Computed formation energy and volume per atom across crystals that contain germanium

For 7 crystals that contain germanium, formation energy and volume per atom were calculated with GPAW at the PBEsol level, and the results are collected below.

| crystal | formation energy (eV/atom) | volume per atom (Å³) |
|---|---|---|
| Ba4GeBr4 (P-43m) | -1.5632 | 45.8 |
| YCu2Ge2 (I4/mmm) | -0.5668 | 16.4 |
| Pt3IrGe4 (Pm) | -0.4952 | 15.9 |
| Fe2GeSeS2 (Pc) | -0.5277 | 14.2 |
| GeSnN2 (Ima2) | -0.0088 | 13.8 |
| Si2GeN4 (Pm) | -0.8165 | 11.2 |
| Mg2GeSnO6 (R3) | -2.1613 | 10.4 |

Ranked by volume per atom, Ba4GeBr4 stands at the top with 45.8 Å³ and Mg2GeSnO6 at the bottom with 10.4 Å³. In this table, formation energy and volume per atom show no clear relation to each other.